## Calculated Poisson's ratio, longitudinal speed of sound, Young's modulus and mean nearest-neighbour distance for crystals of three elements

Calculated with PET-OMat-S in UPET, the Poisson's ratio, longitudinal speed of sound, Young's modulus and mean nearest-neighbour distance of 11 crystals of three elements are collected in the table below.

| crystal | Poisson's ratio | longitudinal speed of sound (km/s) | Young's modulus (GPa) | mean nearest-neighbour distance (Å) |
|---|---|---|---|---|
| NiCu3Pt (P3m1) | 0.411 | 4.01 | 74 | 2.43 |
| CuAg2Sn (Pmn2_1) | 0.393 | 3.39 | 52 | 2.86 |
| MgCuP (P6_3/mmc) | 0.360 | 5.44 | 74 | 2.46 |
| Ni5PdSn2 (Pmm2) | 0.356 | 4.83 | 138 | 2.59 |
| InPdSn (P3m1) | 0.343 | 3.33 | 60 | 2.77 |
| NiAgRh2 (I4/mmm) | 0.343 | 4.83 | 163 | 2.69 |
| TiNb2N3 (P4/mmm) | 0.335 | 7.57 | 273 | 2.17 |
| Hf5SiN8 (R-3m) | 0.312 | 5.78 | 234 | 2.05 |
| CsKTe3 (Cmc2_1) | 0.299 | 2.13 | 14 | 3.20 |
| AlCo2Ir (P4/mmm) | 0.275 | 5.35 | 259 | 2.51 |
| Ga3As2N (I-4m2) | 0.244 | 5.15 | 120 | 2.27 |

The mean nearest-neighbour distance ranges from 2.05 Å for Hf5SiN8 to 3.20 Å for CsKTe3. In most pairs, the crystal with the higher longitudinal speed of sound has the smaller mean nearest-neighbour distance. The tendency fails for MgCuP and Ga3As2N. Although MgCuP has the higher longitudinal speed of sound, 5.44 km/s against 5.15 km/s, its mean nearest-neighbour distance of 2.46 Å is larger than the 2.27 Å of Ga3As2N.